### Crystals of four elements: bulk modulus, transverse speed of sound, mean nearest-neighbour distance and longitudinal speed of sound

Here are bulk modulus, transverse speed of sound, mean nearest-neighbour distance and longitudinal speed of sound for 11 crystals of four elements. The calculations used PET-OMat-S and were carried out in UPET.

```
crystal              bulk modulus (GPa)  transverse speed of sound (km/s)  mean nearest-neighbour distance (Å)  longitudinal speed of sound (km/s)
V2Mo8Si3Ge3 (C2)                 216.36                              3.57                               2.5333                               6.536
Ta4Co4NiRu (P4/mmm)              208.02                              2.11                               2.6069                               4.649
Al2Ga3InN6 (C2/m)                200.77                              4.09                               2.0674                               7.312
MnFeNi5Pt (Imma)                 178.66                              2.97                               2.5016                               5.366
HfVW2Si4 (Pmm2)                  176.11                              2.58                               2.5584                               5.213
FeCoNi2Pt4 (Pmmm)                167.49                              2.60                               2.6375                               4.421
Ta2Nb2WP5 (R-3m)                 163.34                              2.50                               2.4919                               5.128
V2Pd2Si3Ge (Pm)                  141.70                              3.24                               2.4503                               5.963
AlIn5As4P2 (Pmm2)                 53.95                              2.45                               2.5622                               4.370
Cd4TeSe2S (P3m1)                  43.24                              1.72                               2.6692                               3.496
Li2NiP2O7 (Imma)                  30.65                              2.67                               1.6509                               4.583
```

- The bulk modulus ranges from 30.65 GPa for Li2NiP2O7 to 216.36 GPa for V2Mo8Si3Ge3.
- The longitudinal speeds of sound mostly follow the bulk moduli. A crystal with a higher bulk modulus usually has a higher longitudinal speed of sound.
- Ta4Co4NiRu and V2Pd2Si3Ge are one exception to this. The bulk modulus of Ta4Co4NiRu is higher (208.02 GPa against 141.70 GPa). Its longitudinal speed of sound is lower (4.649 km/s against 5.963 km/s).
- A further case runs against the tendency. For AlIn5As4P2, the bulk modulus is 53.95 GPa, and for Li2NiP2O7 it is 30.65 GPa. The longitudinal speed of sound of AlIn5As4P2 is lower, at 4.370 km/s compared to 4.583 km/s for Li2NiP2O7.
- The mean bulk modulus is 82.65 GPa for the 3 crystals that contain phosphorus. For the remaining crystals it is 166.54 GPa.